### Calculated formation energy and density of states near the Fermi level for crystals that contain tin

Here are 8 crystals that contain tin with their formation energy and density of states near the Fermi level. These values come from PBE calculations run in Quantum ESPRESSO. The mean atomic mass isn't a calculated result. It follows directly from the chemical formula.

<table>
<tr><th>crystal</th><th>structure</th><th>formation energy (eV/atom)</th><th>DOS within 0.2 eV of the Fermi level (states/eV per atom)</th><th>mean atomic mass (u)</th></tr>
<tr><td>Mn2FeSn</td><td>Ama2</td><td>0.109</td><td>1.0</td><td>71.1</td></tr>
<tr><td>Si2Sn</td><td>P6/mmm</td><td>0.438</td><td>0.6</td><td>58.3</td></tr>
<tr><td>Cu2MoSnSe6</td><td>R3</td><td>-0.195</td><td>0.4</td><td>81.6</td></tr>
<tr><td>Ag2Sn3</td><td>P-3m1</td><td>0.067</td><td>0.4</td><td>114.4</td></tr>
<tr><td>AuSn</td><td>NiAs type</td><td>-0.182</td><td>0.3</td><td>157.8</td></tr>
<tr><td>GeSn2C2</td><td>R3m</td><td>0.705</td><td>0.3</td><td>66.8</td></tr>
<tr><td>Si4GeSnC4</td><td>R3m</td><td>0.289</td><td>0.1</td><td>35.2</td></tr>
<tr><td>Ge4Sn</td><td>I-4m2</td><td>0.038</td><td>0.1</td><td>81.8</td></tr>
</table>

There is a general tendency for the mean atomic mass to be lower when the formation energy is higher, but it is a tendency, not a strict rule. Compare Ag2Sn3 with Cu2MoSnSe6. Although Ag2Sn3 has the higher formation energy, 0.067 eV/atom against -0.195 eV/atom, its mean atomic mass of 114.4 u is higher than that of Cu2MoSnSe6, 81.6 u. The highest formation energy in the table belongs to GeSn2C2 (0.705 eV/atom). The lowest belongs to Cu2MoSnSe6 (-0.195 eV/atom). Averaged over the 3 crystals that contain germanium, the formation energy comes to 0.344 eV/atom, compared with 0.047 eV/atom for the remaining ones.